**Table of crystals of space group Fmm2 with their density and mean nearest-neighbour distance**

Calculations with MACE-MPA-0, run in MACE, provide the density and mean nearest-neighbour distance of the 11 crystals of space group Fmm2 in the table below.

```
crystal       density (g/cm³)  mean nearest-neighbour distance (Å)
Ta4C3N                 14.023                                2.238
ZrHf6TaN8              13.051                                2.247
Ta2W3Si8Ge2            10.061                                2.631
MnFe4Co2                8.133                                2.450
Fe2CoNiB2               7.797                                2.140
AlCu2Sn3                7.098                                2.786
Si2Ge3Pb2C              6.401                                2.221
Cu2HgSnSe2S2            5.860                                2.413
In2CdTe2Se2             5.282                                2.721
Si2Ge3Sn2C              5.072                                2.198
Na4Mg2SeS3              1.979                                2.673
```

The mean nearest-neighbour distance ranges from 2.140 Å for Fe2CoNiB2 to 2.786 Å for AlCu2Sn3. Knowing the mean nearest-neighbour distance of a crystal in this table tells us little about its density.